For 10 germanium-doped crystals, the distance to the site's neighbours, change in volume per atom and maximum gap near the Fermi level given here come from LDA calculations run in VASP 6.6.1.

| crystal | crystal structure | defect | mean distance to neighbours (Å) | change in volume (%) | max. gap near the Fermi level (eV) |
|---|---|---|---|---|---|
| SiO2 | P4_2/mnm | Ge-doped, cell of 24 atoms | 1.85 | 2.34 | 4.68 |
| Hf2SiSnO8 | I-4m2 | Ge-doped, cell of 48 atoms | 1.73 | −1.60 | 3.63 |
| Mg2NbAlO6 | R3 | Ge-doped, cell of 40 atoms | 1.94 | 0.81 | 3.50 |
| AlInO3 | R3c | Ge-doped, cell of 40 atoms | 2.07 | −0.42 | 2.27 |
| SiC | wurtzite | Ge-doped, cell of 36 atoms | 2.17 | 4.45 | 1.51 |
| Al2AsP | P3m1 | Ge-doped, cell of 32 atoms | 2.44 | 0.90 | 1.32 |
| Al3AsP2 | I-4m2 | Ge-doped, cell of 30 atoms | 2.38 | −0.20 | 1.32 |
| Al3GaSb4 | P-4m2 | Ge-doped, cell of 32 atoms | 2.45 | −1.38 | 0.75 |
| Ga5AsP4 | R3m | Ge-doped, cell of 30 atoms | 2.39 | 0.43 | 0.71 |
| GaIn5P6 | Pm | Ge-doped, cell of 24 atoms | 2.39 | −0.69 | 0.31 |

- The distances to the site's neighbours span 1.73 Å (Ge-doped Hf2SiSnO8) to 2.45 Å (Ge-doped Al3GaSb4).
- The maximum gap near the Fermi level tends to run against the distance to the site's neighbours: a larger distance to the site's neighbours usually comes with a smaller maximum gap near the Fermi level.
- Ge-doped Al3GaSb4 and Ge-doped GaIn5P6 go against this tendency: Ge-doped Al3GaSb4 has the larger distance to the site's neighbours (2.45 Å against 2.39 Å), yet its maximum gap near the Fermi level is larger (0.75 eV against 0.31 eV).
- The mean distance to the site's neighbours is 1.90 Å for the 4 crystals that contain oxygen and 2.37 Å for all others.